## Crystals with the rock-salt structure and their band gap and density

The table lists the band gap and density of 9 crystals with the rock-salt structure. All values were calculated with revPBE+D3(BJ) in Quantum ESPRESSO.

| crystal | band gap (eV) | density (g/cm³) |
|---|---|---|
| CaS | 2.354 | 2.714 |
| SrO | 3.428 | 5.032 |
| NaBr | 4.515 | 3.330 |
| InSe | 0.000 | 6.572 |
| NaCl | 5.515 | 2.234 |
| AuBr | 0.000 | 10.134 |
| InS | 0.000 | 5.605 |
| InAs | 0.000 | 6.968 |
| LiCl | 6.971 | 2.248 |

Crystals with a larger band gap mostly have a lower density. An exception is SrO. Its band gap of 3.428 eV is larger than the 2.354 eV of CaS. Its density of 5.032 g/cm³ is higher than the 2.714 g/cm³ of CaS.